# Table of maximum atomic spin moment and formation energy for crystals of space group P2/m

The table lists the maximum atomic spin moment and formation energy of 10 crystals of space group P2/m, calculated with r2SCAN in VASP.

\begin{tabular}{lrr}
\hline
crystal & max. spin moment of an atom (μB) & formation energy (eV/atom) \\
\hline
TiV3O8 & 1.31 & -2.8244 \\
Fe3Co2Ni7 & 3.07 & -0.1162 \\
TiAl8CoNi4 & 1.11 & -0.5578 \\
HfTiMo2O8 & 1.68 & -2.7920 \\
VCuCl2F & 2.65 & -1.4485 \\
VCuBr2F & 2.66 & -1.2948 \\
CoAu3Sn4 & 0.85 & -0.0774 \\
Mn3Co2Ni7 & 3.63 & -0.1607 \\
Al7Co5Pt2 & 0.88 & -0.7091 \\
VCuI2F & 2.66 & -1.0678 \\
\hline
\end{tabular}

No trend linking maximum atomic spin moment to formation energy is evident in the data. No crystal in the table exceeds Mn3Co2Ni7 in maximum atomic spin moment (3.63 μB), and none falls below CoAu3Sn4 (0.85 μB). For the 3 members that contain titanium, the mean maximum atomic spin moment is 1.37 μB. For all other members it is 2.34 μB.